Crystals of space group R32 that contain oxygen: band gap and effective electron mass

The table lists the band gap and effective electron mass of 8 crystals of space group R32 that contain oxygen, calculated with PBEsol in Quantum ESPRESSO. The calculations do not produce the mean atomic mass. It follows from the formula.

```
crystal    band gap (eV)  electron mass (mₑ)  mean atomic mass (u)
MgSiO3              5.12                 0.4                    20
ZnSiO3              3.23                 0.3                    28
KZn2BO3F2           3.42                 0.5                    30
CsLiNb2O6           1.52                 0.4                    42
Sc2ZrPbO6           2.35                 0.7                    48
GaIn3O6             1.33                 0.2                    51
Y2ZrPbO6            1.94                 0.9                    57
La2ZrPbO6           1.78                 1.7                    67
```

Crystals with a higher mean atomic mass mostly have a smaller band gap. Compare Y2ZrPbO6 with CsLiNb2O6: the mean atomic mass is 57 u for Y2ZrPbO6 and 42 u for CsLiNb2O6, while the band gap is 1.94 eV and 1.52 eV. So the crystal with the higher mean atomic mass here has the larger band gap. Each step down the group lowers the band gap, as the series Sc2ZrPbO6 2.35 eV, Y2ZrPbO6 1.94 eV, La2ZrPbO6 1.78 eV shows. Compared with measurements, band gaps from PBEsol usually come out smaller. Calculations of this kind do not show whether all of these crystals can be made, and some of them exist only on paper.